Calculated formation energy, lattice parameter a, density and density of states near the Fermi level for crystals of space group I-42m

For 17 crystals of space group I-42m we computed the formation energy, lattice parameter a, density and density of states near the Fermi level with PBEsol in GPAW, and the results are collected in the table.

\begin{tabular}{lrrrr}
\hline
crystal & formation energy (eV/atom) & a (Å) & density (g/cm³) & DOS within 0.2 eV of the Fermi level (states/eV per atom) \\
\hline
Tl2NiSnTe4 & -0.08 & 8.3482 & 8.1 & 0.81 \\
Cu2GeSe4 & -0.15 & 5.3258 & 5.7 & 0.73 \\
KScNb2O6 & -2.63 & 5.4720 & 5.1 & 0.60 \\
BaCaRu2O6 & -1.82 & 5.5061 & 6.6 & 0.58 \\
Cu2GeO4 & -0.92 & 5.2482 & 5.4 & 0.41 \\
KYNb2O6 & -2.74 & 5.5363 & 5.5 & 0.38 \\
Cu3SbTe4 & -0.02 & 6.0245 & 6.3 & 0.37 \\
MnCu2PbS4 & -0.36 & 5.5752 & 5.3 & 0.34 \\
Cu2SnO4 & -0.79 & 5.3500 & 6.0 & 0.33 \\
KNb2BiO6 & -2.21 & 5.6246 & 6.9 & 0.33 \\
Cu3AsSe4 & -0.13 & 5.5454 & 5.7 & 0.33 \\
Cu3SbSe4 & -0.16 & 5.6366 & 5.9 & 0.32 \\
FeCu2GeS4 & -0.36 & 5.2588 & 4.4 & 0.32 \\
MnCu2SnTe4 & -0.06 & 6.0785 & 6.0 & 0.28 \\
Cu2HgPbS4 & -0.25 & 5.5904 & 6.3 & 0.26 \\
Cu3SbS4 & -0.27 & 5.3495 & 4.8 & 0.26 \\
MnCu2SnSe4 & -0.26 & 5.7031 & 5.6 & 0.22 \\
\hline
\end{tabular}

The highest density of states near the Fermi level belongs to Tl2NiSnTe4 (0.81 states/eV per atom), the lowest density of states near the Fermi level to MnCu2SnSe4 (0.22 states/eV per atom). In this table the density of states near the Fermi level and the formation energy show no clear relation to each other. Moving one element down its group gives the series Cu3SbS4 0.26 states/eV per atom, Cu3SbSe4 0.32 states/eV per atom, Cu3SbTe4 0.37 states/eV per atom, and the density of states near the Fermi level increases at every step.